### Crystals of space group Pmm2 that contain oxygen: calculated degree of spin polarisation near the Fermi level, density of states near the Fermi level and maximum atomic spin moment

Calculations with PBEsol in GPAW give the degree of spin polarisation near the Fermi level, density of states near the Fermi level and maximum atomic spin moment listed below for 7 crystals of space group Pmm2 that contain oxygen. The mean atomic mass follows from the chemical formula alone and is not a result of the calculations. Not all of the crystals considered here are necessarily accessible, since calculations of this kind do not decide that, and some exist only on paper.

```
crystal,mean atomic mass (u),degree of spin polarisation (%),DOS within 0.2 eV of the Fermi level (states/eV per atom),max. spin moment of an atom (μB)
TiTlSeO,87,15.6,0.56,0.15
V2AuBiO6,60,47.2,0.40,0.65
VCuSeO,52,61.8,0.56,1.60
KTiSeO,45,95.8,0.53,0.70
Cr2AuBiO6,61,99.3,0.34,1.86
KVSO,35,99.9,0.40,1.71
NaVSeO,42,99.9,0.37,1.76
```

The maximum atomic spin moment is largest for Cr2AuBiO6, at 1.86 μB, and smallest for TiTlSeO, at 0.15 μB. The table shows a tendency for the degree of spin polarisation near the Fermi level to be higher in crystals whose maximum atomic spin moment is larger. An exception is found in Cr2AuBiO6 and KVSO: although the maximum atomic spin moment of Cr2AuBiO6 is larger (1.86 μB against 1.71 μB), its degree of spin polarisation near the Fermi level is lower than that of KVSO (99.3 % against 99.9 %).